Here are 14 crystals of space group P-6m2 with their densities of states near the Fermi level. These values come from SCAN calculations run in GPAW. The crystal structures were relaxed beforehand with PBE+D3(BJ), not with the method used for these values. The mean atomic mass isn't a calculated result. It follows directly from the chemical formula.

```
crystal   DOS within 0.2 eV of the Fermi level (states/eV per atom)  mean atomic mass (u)
VWS4                                                           0.13                 60.50
TaMoS4                                                         0.38                 67.52
ZrReS4                                                         0.48                 67.61
VSbSe4                                                         0.31                 81.43
TaWS4                                                          0.37                 82.17
WPCl                                                           0.60                 83.42
MoPI                                                           0.69                 84.61
ReSeS                                                          0.77                 99.08
VSbTe4                                                         0.38                113.85
WPI                                                            0.50                113.90
ReWTe2S2                                                       0.40                114.89
NbBiTe4                                                        0.83                135.38
BiSbTe4                                                        0.68                140.19
TaBiTe4                                                        0.83                150.05
```

Averaged over the 3 crystals that contain bismuth, the density of states near the Fermi level comes to 0.78 states/eV per atom, compared with 0.46 states/eV per atom for the remaining ones. Looking down the columns, crystals with a higher mean atomic mass usually also show a higher density of states near the Fermi level. ReWTe2S2 and MoPI go against the trend. The mean atomic mass is higher for ReWTe2S2 (114.89 u versus 84.61 u), but the density of states near the Fermi level of ReWTe2S2 (0.40 states/eV per atom) is lower than that of MoPI (0.69 states/eV per atom).